The table below lists the mean nearest-neighbour distance and Fermi velocity of 7 crystals that contain magnesium, all calculated with r2SCAN in the unnamed plane-wave code.

| crystal | mean nearest-neighbour distance (Å) | mean Fermi velocity (×10⁵ m/s) |
|---|---|---|
| MgTi (R-3m) | 2.919 | 2.62 |
| MgPb (R-3m) | 3.132 | 13.96 |
| MgTiTlAg (F-43m) | 2.919 | 3.03 |
| MgNbMo2 (P2/m) | 2.705 | 4.18 |
| MgZn (Pmma) | 2.809 | 10.22 |
| MgScZn2 (Heusler) | 2.831 | 7.67 |
| MgZn (WC type) | 2.846 | 11.26 |

In this set of crystals, knowing the Fermi velocity tells us little about the mean nearest-neighbour distance. Of all the crystals in the table, MgPb has the largest mean nearest-neighbour distance, 3.132 Å, and MgNbMo2 the smallest, 2.705 Å.